**Table of density and volume per atom for crystals of two elements**

We calculated the density and volume per atom of 12 crystals of two elements with RPBE+D4 in VASP 6.6.1. The table collects the results. The column of mean atomic mass comes from the formula, not from the calculations.

| crystal | density (g/cm³) | mean atomic mass (u) | volume per atom (Å³) |
|---|---|---|---|
| Au2Pb (cubic Laves) | 16 | 200 | 21.4 |
| BiTe (R-3m) | 9 | 168 | 31.1 |
| PbSe (CsCl type) | 9 | 143 | 25.7 |
| WC (WC type) | 16 | 98 | 10.3 |
| Cu3Au (Cu3Au type) | 13 | 97 | 12.9 |
| HfO2 (P2_1/c) | 10 | 70 | 11.5 |
| TiSe2 (CdI2 type) | 6 | 69 | 20.5 |
| Nb2N (P-3m1) | 8 | 67 | 13.5 |
| MnAs (NiAs type) | 7 | 65 | 15.0 |
| WO3 (P4/nmm) | 7 | 58 | 14.2 |
| Cu2O (Pn-3m) | 6 | 48 | 12.9 |
| TiO2 (C2/m) | 4 | 27 | 10.9 |

Averaged over the 4 crystals that contain oxygen, the density is 7 g/cm³. The remaining crystals average 10 g/cm³. Crystals with a higher mean atomic mass tend to have a higher density. One exception is BiTe, whose mean atomic mass (168 u) is higher than that of Cu3Au (97 u) while its density (9 g/cm³) is lower than that of Cu3Au (13 g/cm³). Since density is mean atomic mass over volume per atom, the larger volume per atom of BiTe (31.1 Å³, compared with 12.9 Å³ for Cu3Au) outweighs its heavier atoms and makes it less dense. TiSe2 and MnAs also run counter to the trend, with mean atomic mass values of 69 u and 65 u but density values of 6 g/cm³ and 7 g/cm³, respectively, i.e., a higher mean atomic mass but a lower density for TiSe2. Although the atoms of TiSe2 are heavier than those of MnAs, they occupy more room (20.5 Å³ against 15.0 Å³ per atom), which makes TiSe2 the less dense of the two.